Computed band gap and mean nearest-neighbour distance for a set of films that contain nitrogen

The table lists the band gap and mean nearest-neighbour distance of 8 films that contain nitrogen, which I calculated with PW91 in SIESTA.

| crystal | crystal structure | film | band gap (eV) | mean nearest-neighbour distance (Å) |
|---|---|---|---|---|
| Li2HfN2(10-11) | P-3m1 | 5.0 Å | 1.9 | 2.0687 |
| Ga5In3Bi2N10(11-20) | – | 8 Å, Bi at the surface | 1.5 | 1.9991 |
| Sc2Ga5In3N10(11-20) | – | 8 Å, Sc at the surface | 1.4 | 1.9806 |
| Li2SnN2(10-11) | P-3m1 | 5.1 Å | 1.0 | 2.1540 |
| In2BiN(110) | – | 10 Å, N at the surface | 0.0 | 2.3291 |
| Ti2CN(110) | P4/mmm | 6.4 Å | 0.0 | 2.0996 |
| Zr2CN(11-20) | R-3m | 9.8 Å | 0.0 | 2.2346 |
| TiGaN2(001) | – | 8 Å, Ti at the surface | 0.0 | 2.1124 |

Crystals with a larger mean nearest-neighbour distance mostly have a smaller band gap. This does not hold for Li2HfN2(10-11) and Sc2Ga5In3N10(11-20). With 2.0687 Å against 1.9806 Å, Li2HfN2(10-11) has the larger mean nearest-neighbour distance, yet its band gap is larger: 1.9 eV against 1.4 eV.